Using CP2K 2026.2 with revPBE+D3(BJ), we computed the minimum direct gap, ionisation energy and electron affinity for a set of 7 films that contain arsenic, listed in the table that follows. We took structures that had already been relaxed with PBE.

```
crystal             crystal structure                    film  minimum direct gap (eV)  ionisation energy (eV)  electron affinity (eV)
In5AsP4(100)                    I-4m2                   6.4 Å                    1.113                     5.0                     4.4
GaInAsN(11-20)                   P3m1                   5.6 Å                    0.726                     4.7                     4.4
GaIn4Sb3As2(11-20)                R3m                   4.5 Å                    1.500                     4.9                     3.7
Al2AsP(11-20)                     R3m                   7.9 Å                    1.626                     5.5                     4.1
Sr3Ca6BiAs2P3(110)                  –  9 Å, As at the surface                    0.456                     3.3                     3.1
Ga2SbAs(11-20)                   P3m1                   4.2 Å                    1.605                     5.1                     3.5
InAs(110)                 zinc blende                   4.4 Å                    1.640                     5.1                     3.5
```

The minimum direct gap and the ionisation energy follow each other fairly well. A larger minimum direct gap usually means a higher ionisation energy. Compare GaIn4Sb3As2(11-20) with In5AsP4(100): the minimum direct gap is larger for GaIn4Sb3As2(11-20) (1.500 eV against 1.113 eV), while the ionisation energy is lower (4.9 eV against 5.0 eV).